Point defects in crystals that contain tin: distance to the site's neighbours and change in volume per atom

Here we have 12 point defects in crystals that contain tin, and the table gives their distance to the site's neighbours and change in volume per atom as we calculate them with GFN1-xTB in tblite 0.8.0.

```
crystal   crystal structure                                             defect  mean distance to neighbours (Å)  change in volume (%)
Si3Sn                    R3                         Al-doped, cell of 24 atoms                             2.57                  -0.9
Si2Ge3Sn             Pmn2_1                          B-doped, cell of 24 atoms                             2.20                  -3.5
Sn                  diamond                                           12.5% Al                             2.56                  -8.1
Ge7Sn                  Amm2                                           7.14% As                             2.59                   0.0
GeSn            zinc blende                                             25% In                             2.65                  -1.1
SiGe2Sn                 R3m                                            14.3% B                             2.21                  -3.2
Si3Ge4Sn               Amm2  12.5% Bi, −2.4% biaxial strain in the (010) plane                             2.74                   1.7
Si3Sn2                 C2/m                                           12.5% In                             2.73                  -1.3
Si3Ge2Sn               P3m1                                           16.7% Pb                             2.68                   0.7
Si5Sn3                 P3m1                                              20% P                             2.45                  -1.8
Si2Sn                  F222    10% Bi, +1.6% biaxial strain in the (110) plane                             2.68                   0.2
Si7Sn                  Amm2                         Bi-doped, cell of 32 atoms                             2.67                   0.6
```

When the change in volume per atom goes up, the distance to the site's neighbours mostly goes up with it. Ge7Sn with 7.14% As breaks this: its change in volume per atom is 0.0 % against -1.3 % for Si3Sn2 with 12.5% In, so it has the larger change in volume per atom, yet its distance to the site's neighbours of 2.59 Å is smaller than the 2.73 Å of Si3Sn2 with 12.5% In. Of all these crystals, B-doped Si2Ge3Sn shows the smallest distance to the site's neighbours at 2.20 Å, while Si3Ge4Sn with 12.5% Bi reaches 2.74 Å, the largest distance to the site's neighbours here.